# Crystals with the wurtzite structure: lattice parameter a, maximum zone-centre phonon frequency without LO shift and band gap

Unnamed-code calculations with r2SCAN gave the lattice parameter a, maximum zone-centre phonon frequency without LO shift and band gap of the 14 crystals with the wurtzite structure in the table.

```
crystal  a (Å)  max. phonon at Γ, no LO shift (cm⁻¹)  band gap (eV)
MnO      3.425                                   442          0.000
TaN      3.134                                   660          0.000
HgS      4.195                                   282          0.000
HgSe     4.372                                   174          0.000
HgTe     4.642                                   134          0.000
SiGe     3.904                                   412          0.662
GaAs     3.994                                   266          0.970
CdTe     4.632                                   142          1.213
AlSb     4.355                                   325          1.400
CuI      4.246                                   145          1.716
AgI      4.651                                   116          1.862
ZnSe     4.001                                   214          1.919
AlAs     4.006                                   368          2.130
AlN      3.107                                   739          4.879
```

Of all entries, AgI reaches the largest lattice parameter a, 4.651 Å, while AlN has the smallest lattice parameter a, 3.107 Å. Sorting by maximum zone-centre phonon frequency without LO shift roughly reverses the order by lattice parameter a, with smaller lattice parameters a mostly among crystals of higher maximum zone-centre phonon frequency without LO shift. An exception: AlSb has a higher maximum zone-centre phonon frequency without LO shift than ZnSe (325 cm⁻¹ against 214 cm⁻¹), yet its lattice parameter a is larger (4.355 Å against 4.001 Å). AlAs is another exception: its maximum zone-centre phonon frequency without LO shift is higher than that of GaAs (368 cm⁻¹ against 266 cm⁻¹), yet its lattice parameter a, 4.006 Å, is larger than the 3.994 Å of GaAs. Mean lattice parameter a: 4.403 Å for the 3 crystals that contain mercury, 3.950 Å for the remaining ones. Going down the group in HgS 4.195 Å, HgSe 4.372 Å, HgTe 4.642 Å, each substitution increases the lattice parameter a.